## Band gap, surface energy and ionisation energy of films that contain sulfur

The table below lists band gap, surface energy and ionisation energy for 8 films that contain sulfur. All values were calculated with PBEsol in the unnamed code.

| crystal | crystal structure | film | band gap (eV) | surface energy (J/m²) | ionisation energy (eV) |
|---|---|---|---|---|---|
| CdSbS2Br(010) | C2/m | 7.8 Å | 1.8 | 0.30 | 6.117 |
| KCSN(010) | Pbcm | 6.6 Å | 4.3 | 0.16 | 6.166 |
| AlAgS2(11-20) | P3m1 | 12.2 Å | 1.5 | 0.43 | 5.813 |
| ZnHgS2(10-10) | P6_3mc | 6.8 Å | 1.0 | 0.33 | 5.538 |
| MgCdS2(11-20) | P3m1 | 6.1 Å | 2.6 | 0.52 | 6.212 |
| MgZn4S5(100) | Imm2 | 7.6 Å | 2.6 | 0.53 | 6.143 |
| CaSO4(100) | Cmcm | 7.0 Å | 5.7 | 0.26 | 7.506 |
| Mg4Se3S(11-20) | P-6m2 | 11.1 Å | 2.2 | 0.46 | 5.407 |

Knowing the surface energy of a crystal here tells you little about its ionisation energy. The surface energy of MgZn4S5(100) is the highest here, 0.53 J/m². The surface energy of KCSN(010) is the lowest, 0.16 J/m².